## Table of Grüneisen parameter, mean nearest-neighbour distance, elastic constant C44 and entropy at 298 K for crystals of three elements

The table lists the Grüneisen parameter, mean nearest-neighbour distance, elastic constant C44 and entropy at 298 K of 9 crystals of three elements, which we calculate with PET-OMAD-S in UPET 0.3.1.

```
crystal,structure,Grüneisen parameter at 300 K,mean nearest-neighbour distance (Å),C44 (GPa),entropy at 298 K (J/(K·mol of atoms))
AlCuAg,half-Heusler,1.8,2.526,8.1,36.3
InAlSb2,R3m,0.2,2.704,22.0,38.1
ZnIn2Se4,I-4,0.5,2.502,24.6,40.2
AlIn4As5,I-4m2,0.5,2.587,34.7,38.1
ZrCdO3,R-3,1.4,2.081,35.5,22.8
Al3GaSb4,P-4m2,0.4,2.659,37.0,34.4
Ti3PbB,Pm-3m,1.0,2.335,53.6,27.1
YAsO4,I4_1/amd,0.7,1.817,60.7,19.3
TaSiGe,P4/nmm,1.7,2.596,102.3,28.3
```

AlCuAg gives the lowest elastic constant C44 we find in this table, 8.1 GPa, while TaSiGe gives the highest elastic constant C44, 102.3 GPa. The entropy at 298 K tends to fall as the elastic constant C44 rises: where the elastic constant C44 is higher, the entropy at 298 K is mostly lower. ZnIn2Se4 and AlCuAg go against this tendency: ZnIn2Se4 has the higher elastic constant C44 (24.6 GPa against 8.1 GPa), yet its entropy at 298 K is higher, 40.2 J/(K·mol of atoms) against 36.3 J/(K·mol of atoms). The tendency fails for TaSiGe and ZrCdO3 too. Here TaSiGe reaches the higher elastic constant C44 (102.3 GPa against 35.5 GPa), and yet the entropy at 298 K of TaSiGe is higher than that of ZrCdO3, at 28.3 J/(K·mol of atoms) compared with 22.8 J/(K·mol of atoms). Averaged over the 4 crystals that contain aluminium, the elastic constant C44 is 25.4 GPa, against 55.3 GPa for the remaining crystals.